We calculated the ionisation energy, electron affinity and minimum direct gap of 10 films that contain barium. The method was HSE06@PBE, and the runs were done in GPAW 26.7.0. Before these calculations, the crystal structures had been relaxed. The method for that was r2SCAN.

```
crystal          crystal structure    film  ionisation energy (eV)  electron affinity (eV)  minimum direct gap (eV)
BaNa2S2(11-20)               P-3m1  13.6 Å                     5.1                    1.70                      3.5
BaWO4(110)                I4_1/amd   8.5 Å                     8.3                    2.17                      6.1
BaO(001)                 rock salt  11.0 Å                     4.2                    0.93                      3.5
BaTeS2(100)                P-42_1m  14.4 Å                     5.8                    3.74                      2.0
Ba3P4(010)                    Fdd2  18.3 Å                     3.2                    2.13                      1.0
BaSe2(010)                    C2/c   7.2 Å                     4.3                    2.74                      1.7
BaS(11-20)               NiAs type  10.9 Å                     4.6                    1.85                      2.8
BaO2(001)                   I4/mmm  10.3 Å                     5.7                    1.62                      4.1
BaCd2As2(10-11)              P-3m1   6.9 Å                     4.5                    3.43                      1.1
BaTeO3(001)                 P2_1/m   6.8 Å                     6.2                    1.20                      5.1
```

In the table, BaWO4(110) has the largest minimum direct gap. That value is 6.1 eV. At the other end sits Ba3P4(010), with 1.0 eV. Now compare the ionisation energy with the minimum direct gap. Crystals whose ionisation energy is higher mostly have a larger minimum direct gap too. This is a tendency, not a strict rule.

BaTeS2(100) and BaO(001) break the pattern. The ionisation energy of BaTeS2(100) is higher: 5.8 eV against 4.2 eV. But its minimum direct gap is smaller: 2.0 eV against 3.5 eV. Look at the 4 crystals that contain oxygen. On average their minimum direct gap is 4.7 eV. For the rest it is 2.0 eV.